## Crystals that contain nitrogen and their band gap, bulk modulus and density

We use GPAW with PBE to calculate the band gap, bulk modulus and density of 13 crystals that contain nitrogen. The table shows the results.

<table>
<tr><th>crystal</th><th>structure</th><th>band gap (eV)</th><th>bulk modulus (GPa)</th><th>density (g/cm³)</th></tr>
<tr><td>AlN</td><td>zinc blende</td><td>3.3</td><td>194</td><td>3.2</td></tr>
<tr><td>Al3PN2</td><td>Cmc2_1</td><td>2.5</td><td>145</td><td>2.9</td></tr>
<tr><td>B3P2N</td><td>Imm2</td><td>0.7</td><td>198</td><td>3.1</td></tr>
<tr><td>Ca6SbAsN2</td><td>Fm-3m</td><td>0.6</td><td>59</td><td>3.4</td></tr>
<tr><td>Y2ScAlN4</td><td>I4/mmm</td><td>0.5</td><td>175</td><td>5.0</td></tr>
<tr><td>NbN</td><td>I4_1md</td><td>0.3</td><td>309</td><td>8.2</td></tr>
<tr><td>Sc2AlN3</td><td>I4/mmm</td><td>0.3</td><td>205</td><td>4.1</td></tr>
<tr><td>Sn3N4</td><td>I-43d</td><td>0.2</td><td>83</td><td>6.4</td></tr>
<tr><td>NbN</td><td>rock salt</td><td>0.0</td><td>311</td><td>8.3</td></tr>
<tr><td>TaW2N3</td><td>P-6m2</td><td>0.0</td><td>364</td><td>15.5</td></tr>
<tr><td>Ta4C3N</td><td>Pm-3m</td><td>0.0</td><td>328</td><td>14.5</td></tr>
<tr><td>TaN</td><td>rock salt</td><td>0.0</td><td>334</td><td>15.0</td></tr>
<tr><td>ZrN</td><td>rock salt</td><td>0.0</td><td>252</td><td>7.3</td></tr>
</table>

The bulk modulus and the density mostly rise together: a higher bulk modulus usually comes with a higher density. Compared with Sn3N4, B3P2N goes against the trend. It has a higher bulk modulus, 198 GPa instead of 83 GPa, and still its density of 3.1 g/cm³ is lower than the 6.4 g/cm³ of Sn3N4. The mean bulk modulus is 342 GPa for the 3 crystals that contain tantalum, compared with 193 GPa for the rest of the table. The highest bulk modulus we find is that of TaW2N3, 364 GPa, and the lowest bulk modulus is that of Ca6SbAsN2, 59 GPa.

PBE usually gives band gaps that are smaller than the measured values.